Electron affinity, band gap and ionisation energy of films that contain indium

The table lists the electron affinity, band gap and ionisation energy of 6 films that contain indium, all calculated with revPBE+D3(BJ) in SIESTA 5.4.2. Before these calculations, all structures were relaxed with a different method, PBE.

```
crystal              crystal structure    film  electron affinity (eV)  band gap (eV)  ionisation energy (eV)
Al2In3Sb3As2(11-20)                R3m   8.9 Å                   3.590           1.06                    4.65
Ga2In3Sb4As(11-20)                 R3m   6.8 Å                   4.097           0.39                    4.49
InHO2(100)                      Pmn2_1  11.7 Å                   4.564           1.50                    6.06
InCuSeS(010)                        Cc  12.1 Å                   4.171           0.68                    4.85
In2SbP(11-20)                     P3m1   8.9 Å                   3.607           1.13                    4.74
InN(10-10)                    wurtzite   6.2 Å                   4.203           0.82                    5.02
```

Of all entries, InHO2(100) has the largest electron affinity, 4.564 eV, and Al2In3Sb3As2(11-20) the smallest, 3.590 eV. The table shows a tendency for the electron affinity to rise along with the ionisation energy. Compare Al2In3Sb3As2(11-20) and Ga2In3Sb4As(11-20): the ionisation energy is 4.65 eV for Al2In3Sb3As2(11-20) and 4.49 eV for Ga2In3Sb4As(11-20), while the electron affinity is 3.590 eV and 4.097 eV. Against the tendency, the electron affinity of Al2In3Sb3As2(11-20) is smaller. The mean electron affinity is 3.765 eV for the 3 crystals that contain antimony and 4.313 eV for the remaining ones.